Calculated minimum direct gap, volume per atom and effective hole mass of crystals that contain titanium

Using VASP with LAK, we computed the minimum direct gap, volume per atom and effective hole mass of 17 crystals that contain titanium, and the table reports the results. Unlike the other columns, the mean atomic mass is fixed by the formula and was not calculated.

| crystal | minimum direct gap (eV) | volume per atom (Å³) | hole mass (mₑ) | mean atomic mass (u) |
|---|---|---|---|---|
| LaTiNO2 (Pmma) | 1.29 | 12.670 | 0.5 | 46.56 |
| ZrTiPb2O6 (Imm2) | 3.27 | 13.896 | 0.6 | 64.95 |
| HfTiPb2O6 (R3m) | 3.27 | 13.597 | 0.7 | 73.68 |
| Ca2TiPbO6 (Fm-3m) | 2.49 | 13.376 | 1.2 | 43.12 |
| Sr2ZrTiO6 (Fm-3m) | 3.01 | 13.356 | 1.3 | 41.03 |
| Ca2ZrTiO6 (Fm-3m) | 3.10 | 12.885 | 1.3 | 31.52 |
| HfTi2SiC4 (P3m1) | 1.36 | 13.353 | 1.5 | 43.79 |
| Li4ZrTiSi2O10 (P4mm) | 3.98 | 10.658 | 1.6 | 21.28 |
| Ti2SiGeO8 (Imm2) | 2.08 | 9.658 | 1.6 | 27.04 |
| Mg2TiGeO6 (R3) | 3.82 | 10.134 | 1.6 | 26.51 |
| KScTi2O6 (Amm2) | 3.42 | 12.099 | 1.6 | 27.58 |
| Hf3TiO8 (I-42m) | 3.99 | 11.060 | 1.7 | 59.28 |
| TiSiO4 (Cmmm) | 1.61 | 9.248 | 1.7 | 23.32 |
| HfTiSi2O8 (Immm) | 1.92 | 9.730 | 1.8 | 34.21 |
| BaTiAl2O6 (P4/mmm) | 1.06 | 10.485 | 2.0 | 33.52 |
| TiSn3O8 (I-42m) | 2.96 | 11.241 | 2.1 | 44.33 |
| KScTi2O6 (Pmm2) | 3.68 | 12.727 | 2.2 | 27.58 |

The largest minimum direct gap in the table belongs to Hf3TiO8 (3.99 eV), and the smallest to BaTiAl2O6 (1.06 eV). Within this table, the volume per atom and the minimum direct gap show no clear relation. Li4ZrTiSi2O10 and BaTiAl2O6 have nearly the same volume per atom, 10.658 Å³ and 10.485 Å³, but clearly different minimum direct gaps, 3.98 eV and 1.06 eV.

The calculations say nothing about whether all of these crystals can be made, and several of them exist so far only on paper.